# Calculated formation energy and net spin moment per atom: crystals of space group Pm that contain oxygen

The table below collects the formation energy and net spin moment per atom for 12 crystals of space group Pm that contain oxygen, computed with PBE+U in VASP 6.6.1. Keep in mind that the mean atomic mass is not an output of the calculations, because the formula fixes it.

| crystal | mean atomic mass (u) | formation energy (eV/atom) | net moment per atom (μB) |
|---|---|---|---|
| Sr3GdMn4O12 | 41.59 | -2.605 | 1.000 |
| LiMn4InO10 | 31.34 | -1.644 | 0.750 |
| Sr5Mn4CO13 | 38.17 | -2.605 | 0.696 |
| Ca2Mg2Fe6O13 | 29.21 | -2.043 | 0.435 |
| Cr3NiP4O16 | 24.77 | -2.419 | 0.417 |
| Na2V3NiO10 | 26.09 | -2.056 | 0.187 |
| Li5Ti6FeO16 | 22.63 | -3.047 | 0.179 |
| Co3SnP4O16 | 28.14 | -2.198 | 0.125 |
| Ca5Fe4NO13 | 28.08 | -2.246 | 0.043 |
| BaLa3Cr4O12 | 47.70 | -3.016 | 0.001 |
| RbV2TlO6 | 48.77 | -2.153 | 0.000 |
| Sr3CaCr4O12 | 35.15 | -2.592 | 0.000 |

There is no obvious connection in this table between the net spin moment per atom of a crystal and its formation energy. If we take just the 3 crystals that contain chromium, their formation energy averages -2.676 eV/atom, against -2.289 eV/atom for the other crystals. If we look down the formation energy column, LiMn4InO10 has the highest formation energy, -1.644 eV/atom, while Li5Ti6FeO16 has the lowest formation energy, -3.047 eV/atom.